**Density of states near the Fermi level and degree of spin polarisation near the Fermi level of crystals of space group Pmm2**

Here are calculated density of states near the Fermi level and degree of spin polarisation near the Fermi level for 9 crystals of space group Pmm2. The calculations were done with PBE in Quantum ESPRESSO. Before these calculations, the structures had been relaxed with PBEsol.

```
crystal      DOS within 0.2 eV of the Fermi level (states/eV per atom)  degree of spin polarisation (%)
MnCoPdPt5                                                        1.187                              6.2
FeNi6Pt                                                          1.241                             70.9
Mn2Co3Ni3                                                        1.464                             47.7
MnFe2Ni2Pt3                                                      0.898                             46.5
FeCo2Ni4Cu                                                       0.912                             65.2
FeNi                                                             0.823                             60.1
Fe2Ni2PdPt3                                                      0.848                             51.3
V2AuBiO6                                                         0.379                             53.5
Co3Cu3Sn2                                                        0.923                             49.5
```

Degree of spin polarisation near the Fermi level does not follow density of states near the Fermi level in any obvious way in these data. Mean degree of spin polarisation near the Fermi level: 33.5 % for the 3 crystals that contain manganese, 58.4 % for all others.